This table summarises the maximum shift of a host atom, maximum atomic spin moment and outward shift of the neighbours of 16 point defects in crystals that contain lanthanum. Each value comes from a PBE calculation run in VASP.

\begin{tabular}{lrrrrr}
\hline
crystal & crystal structure & defect & max. shift of a host atom (Å) & max. spin moment of an atom (μB) & mean outward shift of neighbours (Å) \\
\hline
LaYTa2O8 & P2 & Ta vacancy (site 2 of 2), cell of 23 atoms & 0.85 & 0.211 & 0.408 \\
La2O3 & P-3m1 & La vacancy, +1\% biaxial strain in the (0001) plane, cell of 29 atoms & 0.96 & 0.262 & 0.366 \\
LaYAl2O6 & R32 & Y vacancy, cell of 39 atoms & 0.23 & 0.251 & 0.235 \\
LaFeO3 & R-3c & La vacancy, cell of 29 atoms & 0.24 & 3.561 & 0.235 \\
La2HfWO8 & Pc & La vacancy (site 2 of 2), cell of 23 atoms & 0.56 & 0.488 & 0.170 \\
LaAlO3 & I4/mcm & Al vacancy, cell of 39 atoms & 0.17 & 0.198 & 0.124 \\
La2I3Br3 & P-6 & La vacancy (next to 3 Br and 6 I), cell of 23 atoms & 1.21 & 0.212 & 0.111 \\
LaCl3 & P6\_3/m & La vacancy, cell of 23 atoms & 0.23 & 0.258 & 0.111 \\
RbLaO2 & R-3m & Rb vacancy, cell of 27 atoms & 0.11 & 0.076 & 0.103 \\
La2AlCo2As & P4mm & As vacancy, cell of 23 atoms & 0.11 & 0.339 & 0.063 \\
LaGdO3 & P3m1 & La-on-Gd antisite, +1\% biaxial strain in the (0001) plane, cell of 30 atoms & 0.06 & 6.774 & 0.058 \\
LaZnPO & P4/nmm & Zn vacancy, −2.4\% biaxial strain in the (001) plane, cell of 31 atoms & 0.19 & 0.002 & -0.092 \\
KLaCl4 & R-3m & Cl vacancy (10-fold site), cell of 23 atoms & 0.23 & 0.140 & -0.098 \\
LaTaO4 & P2\_1/c & Ta vacancy, cell of 23 atoms & 1.37 & 0.332 & -0.175 \\
LaBiI6 & – & Bi vacancy, sheet, cell of 31 atoms & 0.50 & 0.315 & -0.325 \\
LaCr2BO6 & R32 & La vacancy, cell of 39 atoms & 0.50 & 2.808 & -0.383 \\
\hline
\end{tabular}

Within this set, knowing the maximum shift of a host atom of a crystal says little about its maximum atomic spin moment. In terms of maximum atomic spin moment, the extremes are the La-on-Gd antisite in LaGdO3 (6.774 μB) and the Zn vacancy in LaZnPO (0.002 μB).